## Data set of Fermi velocity and density of states near the Fermi level for crystals with the Heusler structure

The Fermi velocity and density of states near the Fermi level given here for 19 crystals with the Heusler structure were obtained by calculation, using LDA as implemented in FLEUR MaX-R8.1. The geometries were not relaxed with the method used for the values here, but with PBEsol. The mean atomic mass in the table is not a result of the calculations. It follows directly from the chemical formula.

| crystal | mean Fermi velocity (×10⁵ m/s) | mean atomic mass (u) | DOS within 0.2 eV of the Fermi level (states/eV per atom) |
|---|---|---|---|
| TbInAu2 | 1.5 | 166.92 | 2.470 |
| TaFeRu2 | 3.0 | 109.73 | 0.842 |
| LiIn2Ir | 8.9 | 107.20 | 0.366 |
| YAg2Sn | 8.5 | 105.84 | 0.332 |
| ScInPd2 | 6.4 | 93.15 | 0.498 |
| Zn2CdAg | 15.2 | 87.76 | 0.188 |
| Ni2AgSn | 6.3 | 85.99 | 0.547 |
| LiGa2Pt | 10.8 | 85.37 | 0.224 |
| LiGa2Ir | 7.8 | 84.65 | 0.407 |
| Ni2OsSi | 2.0 | 83.93 | 1.073 |
| LaCeMg2 | 0.9 | 81.91 | 3.447 |
| MnNi2Sn | 4.1 | 72.76 | 0.704 |
| ScAlPd2 | 6.3 | 71.19 | 0.473 |
| LiGa2Ag | 11.7 | 63.56 | 0.294 |
| Ni2AgSi | 6.2 | 63.34 | 0.529 |
| LiAl2Ir | 7.8 | 63.28 | 0.388 |
| Ti2AlRu | 2.3 | 55.95 | 0.941 |
| MnGa2Si | 3.3 | 55.62 | 0.974 |
| LiSc2Ru | 4.0 | 49.48 | 0.681 |

LaCeMg2 has the highest density of states near the Fermi level in this set, 3.447 states/eV per atom, while Zn2CdAg has the lowest, 0.188 states/eV per atom. There is a tendency, with some exceptions, for the density of states near the Fermi level to be lower in crystals where the Fermi velocity is higher. Compare LiIn2Ir with YAg2Sn. Although LiIn2Ir has the higher Fermi velocity (8.9 ×10⁵ m/s, against 8.5 ×10⁵ m/s for YAg2Sn), its density of states near the Fermi level of 0.366 states/eV per atom is higher than the 0.332 states/eV per atom of YAg2Sn. Consider LiAl2Ir 0.388 states/eV per atom, LiGa2Ir 0.407 states/eV per atom, LiIn2Ir 0.366 states/eV per atom. Here a single element moves down its group, yet the density of states near the Fermi level follows no single direction.